## Point defects in crystals that contain sulfur and their distance to the site's neighbours and change in volume per atom

What we had here were 16 point defects in crystals that contain sulfur, and for each of them we calculated the distance to the site's neighbours and change in volume per atom with MACE-MPA-0+D3(BJ), using MACE 0.3.16.

```
crystal    crystal structure                      defect  mean distance to neighbours (Å)  change in volume (%)
Zn3CdS4                 P3m1  Ga-doped, cell of 32 atoms                             2.30                -1.860
LiPt2S3                 R-3m                    12.5% Co                             2.19                -1.216
W2TeSe2S                P3m1   P-doped, cell of 24 atoms                             2.41                -1.142
Mo2TeSe2S               P3m1                       25% V                             2.43                -0.862
WMoSeS3                 P3m1                      3.7% P                             2.41                -0.239
In2SeS                 P-6m2  Cd-doped, cell of 32 atoms                             2.69                 0.558
GeSnS4                I4_1/a  Sb-doped, cell of 60 atoms                             2.42                 0.579
MgZnHg2S4               Pmm2                    6.25% As                             2.58                 0.686
Ga4Se3S                 P3m1                     8.33% I                             2.73                 0.696
Na2S                    Pnma  Ca-doped, cell of 24 atoms                             2.82                 1.124
W3MoSe6S2               P3m1                    16.7% Sb                             2.82                 1.246
MgSO4                   Pnma                     3.12% N                             1.49                 1.341
GaSBr                   Pmmn  Te-doped, cell of 24 atoms                             2.66                 1.412
AlAgS2                  P3m1  Hg-doped, cell of 36 atoms                             2.80                 2.623
CuBiSCl2                Cmcm                      25% Br                             2.91                 4.413
Mg7SeS6                 Imm2                    16.7% Sb                             2.85                 5.495
```

CuBiSCl2 with 25% Br stood out with the largest distance to the site's neighbours of the set, 2.91 Å, and MgSO4 with 3.12% N with the smallest distance to the site's neighbours, 1.49 Å. Crystals whose distance to the site's neighbours was larger usually had a change in volume per atom that was larger as well, with some exceptions. Mo2TeSe2S with 25% V and MgSO4 with 3.12% N were among the cases that broke the trend. With 2.43 Å, Mo2TeSe2S with 25% V had a distance to the site's neighbours that was larger than the 1.49 Å of MgSO4 with 3.12% N, and still its change in volume per atom of -0.862 % was smaller than the 1.341 % of MgSO4 with 3.12% N. W3MoSe6S2 with 16.7% Sb had a distance to the site's neighbours of 2.82 Å and Mg7SeS6 with 16.7% Sb one of 2.85 Å, nearly equal, yet the change in volume per atom of W3MoSe6S2 with 16.7% Sb was 1.246 % and that of Mg7SeS6 with 16.7% Sb was 5.495 %.